## A table of volume per atom and band gap for crystals that contain oxygen

The table below lists the volume per atom and band gap of 13 crystals that contain oxygen, all calculated with PBE+D3(BJ) in Quantum ESPRESSO.

| crystal | structure | volume per atom (Å³) | band gap (eV) |
|---|---|---|---|
| Sr2CuI2O2 | I4/mmm | 22.6 | 0.000 |
| LaBiS2O | P4/nmm | 22.5 | 0.874 |
| Sr2CuBr2O2 | I4/mmm | 19.3 | 0.000 |
| ZnSn3O4 | Pmm2 | 17.4 | 0.573 |
| AgSbO2 | P4mm | 14.7 | 0.561 |
| CuBiO2 | P4mm | 14.1 | 0.000 |
| Sr2MgCu2Bi2O8 | I4/mmm | 13.8 | 0.000 |
| CdSi2PbO7 | C2 | 12.8 | 1.266 |
| AlInO3 | R3m | 12.0 | 0.583 |
| GeO2 | P4_2/nmc | 11.6 | 2.241 |
| ZnH2O2 | P-3m1 | 8.1 | 2.469 |
| LiP2HO6 | R32 | 6.8 | 3.184 |
| H2O | P4_2nm | 6.3 | 5.399 |

Next, compare band gap and volume per atom. In this table, a larger band gap usually goes along with a smaller volume per atom. Looking closely, LaBiS2O and Sr2MgCu2Bi2O8 do not fit the pattern. The band gap is 0.874 eV for LaBiS2O and 0.000 eV for Sr2MgCu2Bi2O8, while the volume per atom is 22.5 Å³ for LaBiS2O and 13.8 Å³ for Sr2MgCu2Bi2O8, so the volume per atom of LaBiS2O is larger. Among these crystals, Sr2CuI2O2 has the largest volume per atom (22.6 Å³). The smallest value, 6.3 Å³, is found for H2O. Splitting the table into two groups helps. Those that contain hydrogen, 3 crystals in all, average 7.1 Å³ in volume per atom, compared with 16.1 Å³ for the rest.